## Crystals of space group Amm2: band gap and mean nearest-neighbour distance

The table covers 20 crystals of space group Amm2. Their band gap and mean nearest-neighbour distance were obtained from calculations with r2SCAN+rVV10 in the unnamed plane-wave code. Mean atomic masses are taken from the chemical formula, not calculated.

```
crystal    mean atomic mass (u)  band gap (eV)  mean nearest-neighbour distance (Å)
NbSn2BiO6                 63.53           2.63                               2.0256
Tl2ICl                   142.78           2.06                               3.1089
V2CrRh5                   83.55           0.00                               2.6186
WMoSe6                    94.20           0.00                               2.3850
PbSnS2                    97.51           0.75                               2.6356
MgZn2CdO4                 41.43           1.12                               1.9801
TaPb2BiO6                 90.03           1.78                               2.0659
In4As3P                   89.38           0.32                               2.5936
Al3NiCuPt                 66.38           0.00                               2.5050
BaTiO3                    46.64           2.57                               2.0686
Cr3Rh5                    83.82           0.00                               2.6228
Al4As3P                   45.46           1.60                               2.4129
Ba2TiPbO6                 62.57           1.02                               2.1284
InBPN                     42.65           0.00                               1.9017
Pd4Pt2Si3                100.01           0.00                               2.4403
BaNb6O16                  41.34           2.12                               1.9685
ScNb2VB4                  40.62           0.00                               2.0953
Ni2Pd4Si3                 69.70           0.00                               2.3613
Ga4As3P                   66.83           1.29                               2.4015
GaBPN                     31.38           0.00                               1.7868
```

In the series Al4As3P 1.60 eV, Ga4As3P 1.29 eV, In4As3P 0.32 eV, one element moves down its group, and the band gap falls at each step. In this set, knowing the band gap gives no useful indication of the mean nearest-neighbour distance. The mean band gap is 1.87 eV for the 6 crystals that contain oxygen and 0.43 eV for all others. Whether every crystal here can be synthesised is not established by the calculations, and some are purely hypothetical.